Point defects in crystals that contain titanium compared by change in volume per atom, distance to the site's neighbours and density of states near the Fermi level

Using optPBE-vdW in VASP 6.6.1, change in volume per atom, distance to the site's neighbours and density of states near the Fermi level were calculated for 6 point defects in crystals that contain titanium, and the table gives the results.

```
crystal  crystal structure                      defect  change in volume (%)  mean distance to neighbours (Å)  DOS within 0.4 eV of the Fermi level (states/eV per atom)
Ti                     hcp  Al-doped, cell of 36 atoms                  -0.3                             2.88                                                       1.30
Ti3In             P6_3/mmc  Ga-doped, cell of 24 atoms                  -1.7                             2.88                                                       1.29
Ti2In5              P4/mbm  Mg-doped, cell of 28 atoms                   0.0                             3.08                                                       0.75
TiPd2               I4/mmm  Au-doped, cell of 27 atoms                   0.6                             2.95                                                       0.65
TiAl3           Cu3Au type  Zr-doped, cell of 32 atoms                   1.3                             2.87                                                       0.55
Ti2GaN            P6_3/mmc                       25% C                   1.4                             2.11                                                       0.45
```

With 1.30 states/eV per atom, Al-doped Ti has the highest density of states near the Fermi level in the table, while Ti2GaN with 25% C has the lowest, 0.45 states/eV per atom. A tendency is clear: where the density of states near the Fermi level is higher, the change in volume per atom is mostly smaller. Al-doped Ti runs against this: its density of states near the Fermi level is higher than that of Ga-doped Ti3In (1.30 states/eV per atom against 1.29 states/eV per atom), yet its change in volume per atom, -0.3 %, is larger than the -1.7 % of Ga-doped Ti3In. Al-doped Ti and Ga-doped Ti3In have nearly the same density of states near the Fermi level, 1.30 states/eV per atom and 1.29 states/eV per atom, yet clearly different values of change in volume per atom: -0.3 % and -1.7 %.